In SevenNet, with SevenNet-l3i5, the surface energy and mean nearest-neighbour distance were calculated for 11 films with (100) faces, and the table reports the results.

| crystal | crystal structure | film | surface energy (J/m²) | mean nearest-neighbour distance (Å) |
|---|---|---|---|---|
| NbNi3(100) | I4/mmm | 3.6 Å | 1.909 | 2.4696 |
| ZrO2(100) | P4_2/mnm | 9.8 Å | 1.064 | 2.0331 |
| NaMnP(100) | P4/nmm | 5.6 Å | 0.868 | 2.5014 |
| MgMnGe(100) | P4/nmm | 3.9 Å | 0.995 | 2.6081 |
| Co4Ir(100) | C2/m | 10.9 Å | 2.486 | 2.4134 |
| Zn4CdSe5(100) | I-4m2 | 4.1 Å | 0.260 | 2.4291 |
| AlCo2Ni(100) | I4/mmm | 5.3 Å | 2.166 | 2.4491 |
| Ga2Te5(100) | I4/m | 3.9 Å | 0.126 | 2.7023 |
| HfTiO4(100) | P-42_1m | 4.8 Å | 0.852 | 1.8678 |
| NiCu2(100) | C2/m | 11.4 Å | 1.995 | 2.4563 |
| NbMo(100) | Cmmm | 8.1 Å | 2.549 | 2.6937 |

Between the mean nearest-neighbour distance and the surface energy, no clear relation can be seen in these results. Consider Co4Ir(100) and Zn4CdSe5(100): the mean nearest-neighbour distances are nearly equal, 2.4134 Å and 2.4291 Å, but the surface energies are 2.486 J/m² and 0.260 J/m². Of the entries, 3 contain nickel, and their mean surface energy is 2.023 J/m², compared with 1.150 J/m² for the remaining crystals. The highest surface energy in the table belongs to NbMo(100) (2.549 J/m²), the lowest to Ga2Te5(100) (0.126 J/m²).